We calculated the electron affinity and minimum direct gap of 11 films that contain boron with r2SCAN. The calculations were run in VASP. The results are in the table. The crystal structures were relaxed with PBEsol before these calculations.

```
crystal             crystal structure                    film  electron affinity (eV)  minimum direct gap (eV)
BP(110)                   zinc blende                  14.4 Å                    5.08                    1.656
Al3In2B5N10(11-20)                  –  7 Å, In at the surface                    3.18                    1.103
La3B3Se2O7(010)                     –  8 Å, Se at the surface                    3.39                    1.945
B4As3N(110)                         –  14 Å, N at the surface                    4.55                    0.166
AlB2PN2(100)                     Imm2                   5.3 Å                    3.90                    0.963
Al2B3SbN6(11-20)                    –  8 Å, Sb at the surface                    2.40                    2.988
La3B3S2O7(010)                      –   8 Å, S at the surface                    3.26                    2.344
AlBAsN(010)                        Cm                   5.3 Å                    3.73                    1.698
InBP2(11-20)                      R3m                   7.3 Å                    4.40                    0.960
AlBN2(11-20)                     P3m1                   7.1 Å                    2.23                    2.915
In2BSb3(100)                     Imm2                   8.4 Å                    4.28                    0.361
```

In most cases, a larger electron affinity goes with a smaller minimum direct gap. There may be exceptions. An exception is BP(110). Its electron affinity is larger than that of In2BSb3(100), at 5.08 eV against 4.28 eV. Its minimum direct gap is larger, though, at 1.656 eV against 0.361 eV. Of the crystals in the table, 3 contain indium. On average, their minimum direct gap is 0.808 eV. For the remaining ones it is 1.834 eV. Of all the crystals, Al2B3SbN6(11-20) has the largest minimum direct gap (2.988 eV). B4As3N(110) has the smallest minimum direct gap (0.166 eV).